### Computed volume per atom and density of crystals with the fcc structure

Calculations with PBE+D3(BJ), run in the unnamed code, gave the volume per atom and density of 12 crystals with the fcc structure, which are listed in the table.

| crystal | volume per atom (Å³) | density (g/cm³) |
|---|---|---|
| Os | 14.1 | 22.5 |
| Ta | 18.3 | 16.4 |
| Si | 13.7 | 3.4 |
| Re | 14.7 | 21.0 |
| In | 26.0 | 7.3 |
| Ir | 14.2 | 22.5 |
| Na | 34.1 | 1.1 |
| Ag | 16.9 | 10.6 |
| Pt | 15.2 | 21.4 |
| Hf | 21.8 | 13.6 |
| Mg | 21.8 | 1.8 |
| K | 69.3 | 0.9 |

The volume per atom and the density mostly ran in opposite directions: crystals with a larger volume per atom generally showed a lower density. Ta did not follow this tendency. Its volume per atom was larger than that of Si (18.3 Å³ against 13.7 Å³), yet its density was higher, at 16.4 g/cm³ against 3.4 g/cm³. We traced the higher density of Ta to its mean atomic mass of 180.9 u, against 28.1 u for Si. Its larger volume per atom was not enough to offset this. The largest volume per atom in the table was found for K (69.3 Å³), the smallest volume per atom for Si (13.7 Å³).